Table of ionisation energy, minimum direct gap and electron affinity for films with (100) faces

I calculated the ionisation energy, minimum direct gap and electron affinity of 10 films with (100) faces with LDA, using CP2K, and put the results in the table below. All geometries had been relaxed with r2SCAN before I ran these calculations.

| crystal | crystal structure | film | ionisation energy (eV) | minimum direct gap (eV) | electron affinity (eV) |
|---|---|---|---|---|---|
| In3SbAs2(100) | I-4m2 | 8.8 Å | 4.8 | 0.58 | 4.21 |
| Si3Sn(100) | P2/m | 22.8 Å, H-capped | 4.4 | 0.37 | 4.05 |
| InAgS2(100) | Pna2_1 | 10.5 Å | 5.9 | 0.80 | 5.12 |
| Zn2CdSeS2(100) | I-4m2 | 9.9 Å | 5.8 | 1.57 | 4.27 |
| YSc4N5(100) | I4/m | 7.2 Å | 3.9 | 1.02 | 3.27 |
| KHF2(100) | I4/mcm | 8.4 Å | 8.5 | 6.76 | 1.70 |
| Zn5SeS4(100) | Imm2 | 5.7 Å | 6.0 | 2.28 | 3.72 |
| Al2InP3(100) | Imm2 | 4.0 Å | 6.1 | 2.20 | 3.90 |
| GaB2N3(100) | Imm2 | 8.2 Å | 6.1 | 2.38 | 4.08 |
| GaTlTe2(100) | I4/mcm | 4.2 Å | 5.3 | 0.77 | 4.58 |

In general, the minimum direct gap and the ionisation energy go up together here. Where the minimum direct gap is larger, the ionisation energy tends to be higher too. I'd point to YSc4N5(100) and In3SbAs2(100) as one exception. The minimum direct gap is 1.02 eV for YSc4N5(100) and 0.58 eV for In3SbAs2(100), while the ionisation energy is 3.9 eV for YSc4N5(100) and 4.8 eV for In3SbAs2(100), so the ionisation energy of YSc4N5(100) is lower despite its larger minimum direct gap. I get the largest minimum direct gap for KHF2(100), 6.76 eV, and the smallest minimum direct gap for Si3Sn(100), 0.37 eV.